**Calculated volume per atom, density and band gap for crystals of space group Cm that contain phosphorus**

Below you will find 12 crystals of space group Cm that contain phosphorus. Their volume per atom, density and band gap were calculated with PBEsol, and Quantum ESPRESSO was the program used. The column with the mean atomic mass is worked out from the formula and is not an output of the calculations.

| crystal | mean atomic mass (u) | volume per atom (Å³) | density (g/cm³) | band gap (eV) |
|---|---|---|---|---|
| Al3Ga2P4N | 35.83 | 17.904 | 3.32 | 1.0 |
| AlGa4P4N | 44.38 | 18.043 | 4.08 | 0.2 |
| AlGa3P4 | 45.01 | 20.181 | 3.70 | 1.5 |
| Ga7AsP6 | 53.49 | 20.457 | 4.34 | 1.4 |
| Al7AsP6 | 32.12 | 20.762 | 2.57 | 1.3 |
| AlGa7As5P3 | 61.41 | 21.709 | 4.70 | 0.9 |
| Ga3InAs2P2 | 66.97 | 22.628 | 4.91 | 0.7 |
| AlGaIn4P6 | 61.82 | 23.521 | 4.36 | 1.0 |
| In7AsP6 | 76.04 | 25.719 | 4.91 | 0.4 |
| AlInSbP | 73.63 | 26.776 | 4.57 | 0.5 |
| Ga2In4Sb3P3 | 88.08 | 27.683 | 5.28 | 0.0 |
| In4SbAs2P | 95.23 | 28.942 | 5.46 | 0.0 |

Looking down the column, In4SbAs2P has the highest density in the table (5.46 g/cm³), while Al7AsP6 has the lowest (2.57 g/cm³). As a general pattern, the mean atomic mass tends to be higher where the density is higher. Some crystals may not follow it. Exceptions do occur, such as AlGa4P4N compared with AlGa3P4. With 4.08 g/cm³ against 3.70 g/cm³, AlGa4P4N has the higher density, but its mean atomic mass (44.38 u) is lower than that of AlGa3P4 (45.01 u). Although the atoms of AlGa3P4 are heavier than those of AlGa4P4N, they take up more room (20.181 Å³ against 18.043 Å³ per atom). Density is mean atomic mass over volume per atom, and here the larger volume outweighs the larger mass, so AlGa3P4 is less dense.

Remember that band gaps from PBEsol tend to be smaller than measured band gaps.